Calculations with GPAW 26.7.0 at the PBE level supply the density of states near the Fermi level, Fermi velocity and lattice parameter b of the 6 crystals of space group Pmm2 that contain iridium assembled in the table. The mean atomic mass given in the table is not a calculated result but follows directly from the chemical formula.

| crystal | DOS within 0.2 eV of the Fermi level (states/eV per atom) | mean Fermi velocity (×10⁵ m/s) | b (Å) | mean atomic mass (u) |
|---|---|---|---|---|
| NiCu2Ir | 1.2 | 2.4 | 3.671 | 95 |
| Co2NiIr | 1.1 | 2.6 | 4.157 | 92 |
| AgIrW2 | 0.7 | 3.8 | 4.531 | 167 |
| CuIrW2 | 0.7 | 3.9 | 4.420 | 156 |
| NiIrW2 | 0.7 | 4.2 | 4.379 | 155 |
| PtIrW2 | 0.5 | 5.2 | 4.488 | 189 |

On the whole, the mean atomic mass and the lattice parameter b rise together: where the mean atomic mass is higher, the lattice parameter b is usually larger too. A counterexample is provided by NiCu2Ir, whose mean atomic mass is higher than that of Co2NiIr (95 u against 92 u) while its lattice parameter b is smaller (3.671 Å against 4.157 Å). Averaged over the 3 crystals that contain nickel, the lattice parameter b is 4.069 Å, while the other crystals average 4.480 Å. The lattice parameter b spans the range from 3.671 Å for NiCu2Ir to 4.531 Å for AgIrW2.